### Calculated formation energy, density and volume per atom for crystals that contain nitrogen

The table lists the formation energy, density and volume per atom of 6 crystals that contain nitrogen, calculated with PET-MAD-S 1.6 in UPET 0.3.1.

```
crystal          formation energy (eV/atom)  density (g/cm³)  volume per atom (Å³)
AlB5P5N (P31m)                        −0.36            2.935                11.781
Ti3CN2 (C2/m)                         −1.72            5.196                 9.781
AlInSbN (Pmm2)                        −0.24            5.569                20.691
Sc3In5N8 (Cmm2)                       −0.77            5.596                15.227
Si2GeN4 (Cc)                          −0.85            4.350                10.080
ScInN2 (C2/m)                         −1.06            6.529                11.941
```

Of all entries, AlInSbN has the highest formation energy, at −0.24 eV/atom, and Ti3CN2 the lowest, at −1.72 eV/atom. Broadly, a higher formation energy goes with a larger volume per atom in this set. Compare AlB5P5N and Sc3In5N8: AlB5P5N has the higher formation energy, −0.36 eV/atom against −0.77 eV/atom, yet its volume per atom of 11.781 Å³ is smaller than the 15.227 Å³ found for Sc3In5N8.